## Change in volume per atom, substitution energy and maximum gap near the Fermi level of point defects in crystals that contain phosphorus

For 9 point defects in crystals that contain phosphorus I calculated the change in volume per atom, substitution energy and maximum gap near the Fermi level with PBE, using CP2K. The results are in the table below.

| crystal | crystal structure | defect | change in volume (%) | substitution energy (eV) | max. gap near the Fermi level (eV) |
|---|---|---|---|---|---|
| LuPO4 | I4_1/amd | Y-doped, cell of 36 atoms | 0.62 | -0.19 | 5.7 |
| NaPN2 | I-42d | Sb-doped, cell of 32 atoms | 5.43 | 4.56 | 3.3 |
| Sr2PH | P3m1 | Ba-doped, cell of 36 atoms | 0.70 | -0.12 | 1.7 |
| GaP | zinc blende | Te-doped, cell of 32 atoms | 3.23 | 1.38 | 1.2 |
| Al5GaAs3P3 | Cm | Sb-doped, cell of 24 atoms | 2.02 | 0.86 | 1.2 |
| Al2InAsP2 | Imm2 | Cd-doped, cell of 30 atoms | -0.26 | 0.78 | 1.0 |
| CuP2 | P2_1/c | Zn-doped, cell of 24 atoms | 1.48 | 0.75 | 0.8 |
| Al2SbP | R3m | Ge-doped, cell of 28 atoms | -1.89 | 0.52 | 0.3 |
| Al3GaSbAs2P | Pm | Cd-doped, cell of 32 atoms | 0.83 | 0.89 | 0.2 |

Crystals with a larger change in volume per atom mostly have a higher substitution energy as well, though not in every case. One exception is Y-doped LuPO4: its change in volume per atom is larger than that of Ge-doped Al2SbP (0.62 % against -1.89 %), yet its substitution energy is lower (-0.19 eV against 0.52 eV). Change in volume per atom ranges from -1.89 % for Ge-doped Al2SbP up to 5.43 % for Sb-doped NaPN2. I treat the defects as neutral, with energies given for atoms exchanged with the pure elements.